For 9 crystals of space group P4mm, the table gives the Poisson's ratio, Drude plasma energy and c-axis product of resistivity and mean free path. The calculations used PBEsol as implemented in VASP 6.6.1.

```
crystal    Poisson's ratio  Drude plasma energy (eV)  c-axis product of resistivity and mean free path (×10⁻¹⁶ Ω m²)
TiAlCoPt             0.418                      4.08                                                          30.928
Al3NiRhRu            0.263                      4.38                                                          25.505
Nb2Cr2CN             0.257                      5.33                                                          21.967
Nb2Si2CN             0.263                      5.83                                                          11.290
Al3NiRhIr            0.312                      4.79                                                          10.652
TaAlRhRu             0.324                      4.95                                                           9.219
TaAlCoIr             0.296                      5.40                                                           9.020
NbW2Mo               0.306                      7.52                                                           8.138
TaNbW2               0.321                      7.73                                                           7.745
```

In this set, the Poisson's ratio does not follow the Drude plasma energy in any clear way. At 0.418, the Poisson's ratio of TiAlCoPt is the highest in the set. The Poisson's ratio of Nb2Cr2CN is the lowest, at 0.257.